### Results for sheets that contain selenium: density of states near the Fermi level and work function

For 8 sheets that contain selenium, the table gives the density of states near the Fermi level and work function. The values come from calculations with LDA, carried out in GPAW. The calculations start from structures relaxed with another method, PBE+D3(BJ).

```
crystal                              form  DOS within 0.2 eV of the Fermi level (states/eV per atom)  work function (eV)
VSe2                         single layer                                                        0.8               5.293
Cr2SeS2       parallel, S over a deeper S                                                        0.8               5.220
TaSnSe4                          2 layers                                                        0.4               5.537
TaMoSe4                          4 layers                                                        0.6               5.718
TiSe2    turned 180°, Se over a deeper Se                                                        0.3               5.586
TaSe2                parallel, Se over Se                                                        0.8               5.669
ZrSnSe4                          2 layers                                                        0.2               6.073
TiSnSe4                      single layer                                                        0.2               5.909
```

The density of states near the Fermi level mostly falls as the work function rises. Compare TaMoSe4 with TiSe2. The work function is 5.718 eV for TaMoSe4 and 5.586 eV for TiSe2. The density of states near the Fermi level, however, is 0.6 states/eV per atom for TaMoSe4 and 0.3 states/eV per atom for TiSe2, so it is higher for TaMoSe4.